### Computed values of band gap and mean nearest-neighbour distance: crystals of space group C2/m that contain germanium

For each of 8 crystals of space group C2/m that contain germanium, the table gives band gap and mean nearest-neighbour distance. The values come from calculations with PBEsol, carried out in SIESTA.

\begin{tabular}{lrr}
\hline
crystal & band gap (eV) & mean nearest-neighbour distance (Å) \\
\hline
ZrSi4GeN8 & 1.14 & 1.8595 \\
Ag2GePbS4 & 0.00 & 2.6548 \\
Mg2Ge3 & 0.00 & 2.8718 \\
SiGeSn & 0.00 & 2.4613 \\
HfGe3O8 & 1.53 & 1.9287 \\
Si3Ge2 & 0.36 & 2.3860 \\
BaNi2GeAs & 0.00 & 2.5314 \\
Ge3SnTe4 & 0.17 & 2.9765 \\
\hline
\end{tabular}

Where the mean nearest-neighbour distance is larger, the band gap is mostly smaller. Against the trend, Ge3SnTe4, although its mean nearest-neighbour distance (2.9765 Å) is larger than that of SiGeSn (2.4613 Å), has a band gap of 0.17 eV, which is larger than the 0.00 eV of SiGeSn. Band gaps calculated with PBEsol are usually smaller than measured ones. Whether each of these crystals can be synthesized is not established by these calculations, and some are known only as hypothetical structures.